### Worked example: mean nearest-neighbour distance and density of crystals that contain copper

We look at 15 crystals that contain copper. The table gives their mean nearest-neighbour distance and density. The values were calculated in Quantum ESPRESSO with rev-vdW-DF2. The mean atomic mass is not a calculated result. It follows from the formula.

```
crystal,mean nearest-neighbour distance (Å),density (g/cm³),mean atomic mass (u)
MgCu2F12 (P-4m2),1.8272,3.2,25
Cu2SeBr2 (Pmmm),2.3674,4.6,73
ZrCuGe2O5 (P3m1),2.0229,4.7,42
Mg2CuGeO4 (Cm),2.0239,5.0,31
Cu2SeI2 (Pmmm),2.4451,5.0,92
Cu2GeSnO4 (Cm),1.9872,5.2,48
ZnCuO2 (P4mm),1.9684,5.5,40
Cu2WSe2S2 (P2),2.3014,5.6,76
CuSnO2 (P4/nmm),2.0243,6.1,54
CdCuSn2O4 (P4mm),2.1366,6.1,60
HfCu2SnO4 (Cm),2.1044,7.4,61
In2CuAg (P4mm),2.7987,8.5,100
CuPbO2 (P4mm),2.0743,8.5,76
In5Cu2Ag5 (P3m1),2.8592,8.8,103
InCuBi (I4mm),2.8951,9.4,129
```

Crystals with a larger mean nearest-neighbour distance mostly have a higher mean atomic mass as well. Not every pair follows the trend. Take Mg2CuGeO4 and Cu2GeSnO4, with a mean nearest-neighbour distance of 2.0239 Å and 1.9872 Å. The mean atomic mass values are 31 u and 48 u. So the mean atomic mass of Mg2CuGeO4 is lower, against the trend. Likewise, CdCuSn2O4 does not follow the trend when set beside CuPbO2. It has a larger mean nearest-neighbour distance (2.1366 Å against 2.0743 Å). Yet its mean atomic mass is lower (60 u against 76 u). The mean nearest-neighbour distance ranges from 1.8272 Å for MgCu2F12 to 2.8951 Å for InCuBi.